**Mean nearest-neighbour distance and work function for films with (110) faces: calculated values**

The following table holds calculated values of the mean nearest-neighbour distance and work function for 7 films with (110) faces. The calculations were done with PBE in VASP.

| crystal | crystal structure | film | mean nearest-neighbour distance (Å) | work function (eV) |
|---|---|---|---|---|
| La2CuSi(110) | P4/mmm | 7.7 Å | 3.058 | 3.25 |
| LiSc2Pt(110) | Heusler | 9.3 Å | 2.761 | 3.71 |
| Ti2Zn(110) | I4/mmm | 4.3 Å | 2.663 | 4.13 |
| GaInPt(110) | half-Heusler | 11.1 Å | 2.669 | 4.35 |
| Ni3Pt2Si(110) | – | 12 Å, Si at the surface | 2.510 | 4.53 |
| Al2CoPt(110) | P4/mmm | 4.2 Å | 2.510 | 4.91 |
| IrRu(110) | P4/mmm | 7.7 Å | 2.606 | 5.25 |

The work function and the mean nearest-neighbour distance broadly run in opposite directions: the crystals with a larger work function mostly have a smaller mean nearest-neighbour distance. This does not hold for IrRu(110) and Ni3Pt2Si(110). The work function of IrRu(110) is larger (5.25 eV against 4.53 eV), but its mean nearest-neighbour distance is larger, at 2.606 Å against 2.510 Å. The largest work function in the table is found for IrRu(110) (5.25 eV), and the smallest for La2CuSi(110) (3.25 eV).